# Maximum gap near the Fermi level, distance to the site's neighbours, substitution energy and change in volume per atom of point defects in crystals that contain sulfur

Below are 7 point defects in crystals that contain sulfur with their maximum gap near the Fermi level, distance to the site's neighbours, substitution energy and change in volume per atom, each calculated with PBE using SIESTA 5.4.2.

```
crystal	crystal structure	defect	max. gap near the Fermi level (eV)	mean distance to neighbours (Å)	substitution energy (eV)	change in volume (%)
Zn3CdSeS3	P3m1	Mg-doped, +3% biaxial strain in the (0001) plane, cell of 32 atoms	1.525	2.4911	-1.341	0.48
HfZnCu2S4	I-4	Ag-doped, cell of 32 atoms	1.361	2.5304	0.275	1.74
Cd3Se2S	R3	As-doped, cell of 24 atoms	0.583	2.6339	2.219	0.99
KAg2SbS4	I-42m	Cd-doped, cell of 32 atoms	0.925	2.6222	-0.277	1.17
BPS4	I-4	Hg-doped, cell of 30 atoms	2.094	2.5036	1.769	5.45
Zn3P2S8	P-4n2	Al-doped, cell of 26 atoms	1.950	2.3031	0.801	-0.01
Zr3HfS8	Pm	Y-doped, cell of 24 atoms	1.104	2.7486	0.215	1.67
```

The distance to the site's neighbours ranges from 2.3031 Å for Al-doped Zn3P2S8 to 2.7486 Å for Y-doped Zr3HfS8. The maximum gap near the Fermi level tends to be smaller where the distance to the site's neighbours is larger. Compare Hg-doped BPS4 and Mg-doped Zn3CdSeS3: the distance to the site's neighbours is 2.5036 Å against 2.4911 Å, the maximum gap near the Fermi level 2.094 eV against 1.525 eV, so Hg-doped BPS4 combines a larger distance to the site's neighbours with a maximum gap near the Fermi level that is larger.